Calculated values (PBE, VASP) of the band gaps are listed for 15 crystals of space group P3m1 that contain aluminium. The mean atomic mass is not a calculated result. It follows from the formula.

| crystal | band gap (eV) | mean atomic mass (u) |
|---|---|---|
| Al15GaN16 | 3.41 | 21.83 |
| ScAl3N4 | 3.03 | 22.74 |
| Al2GaN3 | 2.82 | 27.62 |
| GaAlN2 | 2.69 | 31.18 |
| Al5GaP6 | 1.71 | 32.54 |
| Al2GaP3 | 1.61 | 36.10 |
| Al2GaAs3 | 0.95 | 58.08 |
| Al2GaSb3 | 0.38 | 81.49 |
| TiAl5 | 0.00 | 30.46 |
| Al4N3 | 0.00 | 21.42 |
| AlB3P4 | 0.00 | 22.91 |
| TaZnAl2N4 | 0.00 | 44.54 |
| TiAl2N3 | 0.00 | 23.98 |
| AlGa5Sb6 | 0.00 | 92.18 |
| Al8H | 0.00 | 24.10 |

In the series Al2GaN3 2.82 eV, Al2GaP3 1.61 eV, Al2GaAs3 0.95 eV, Al2GaSb3 0.38 eV, one element moves down its group, and the band gap falls at each step. There is no clear relation between the band gap and the mean atomic mass of these crystals. The 8 crystals that contain gallium have a mean band gap of 1.70 eV, the others one of 0.43 eV.